### Calculated work function and surface energy of films that contain hafnium

We calculate the work function and surface energy of 11 films that contain hafnium with PBEsol, using the unnamed plane-wave code, and collect the results in the table below.

```
crystal           crystal structure    film  work function (eV)  surface energy (J/m²)
ZrHfTiN3(11-20)                P3m1   6.3 Å                3.19                    2.9
Zr2Hf2CN3(11-20)                R3m   8.1 Å                3.10                    3.1
HfTa2Nb2C5(010)                Imm2   9.0 Å                3.56                    1.8
HfTi4N4(001)                   I4/m   4.2 Å                2.80                    1.7
HfTiMo2Si4(100)                C2/m  18.8 Å                4.02                    2.5
Hf4BiAsP2(11-20)              P-6m2   5.6 Å                4.12                    1.8
ZrHfN(100)                   Pmn2_1   8.1 Å                3.21                    2.5
HfTaNbC3(100)                  Imm2   9.5 Å                3.87                    3.7
HfGeTe(100)                  P4/nmm   5.8 Å                4.41                    1.4
ZrHf(11-20)                 WC type   7.9 Å                3.19                    1.9
ZrHfN2(110)                  P4/mmm   6.8 Å                2.31                    1.6
```

In this table the work function does not follow the surface energy in any clear way. Averaged over the 3 crystals that contain carbon, the surface energy comes to 2.9 J/m². The other crystals give a mean of 2.0 J/m².